Here we collect the band gaps of 7 crystals of space group P-43m. The values come from calculations with mTASK, run in VASP 6.6.1. These calculations start from structures relaxed beforehand with r2SCAN. The mean atomic mass is set by the formula of each crystal. The calculations do not affect it.

\begin{tabular}{lrr}
\hline
crystal & band gap (eV) & mean atomic mass (u) \\
\hline
Ga4Bi3Sb & 0.000 & 128.4 \\
In4As3P & 0.865 & 89.4 \\
Cu3AsSe4 & 0.000 & 72.7 \\
Al3InAs4 & 2.469 & 61.9 \\
Cu3AsS4 & 0.000 & 49.2 \\
MgZn3S4 & 4.418 & 43.6 \\
CuBC4N4 & 3.849 & 17.8 \\
\hline
\end{tabular}

The mean atomic mass and the band gap tend to move in opposite directions. A higher mean atomic mass usually goes with a smaller band gap. In4As3P and Cu3AsS4 go against this trend. In4As3P has the higher mean atomic mass of the two, 89.4 u against 49.2 u. Yet its band gap is larger: 0.865 eV against 0.000 eV. A mean band gap of 0.833 eV holds for the 4 crystals that contain arsenic. The other crystals have a mean band gap of 2.756 eV.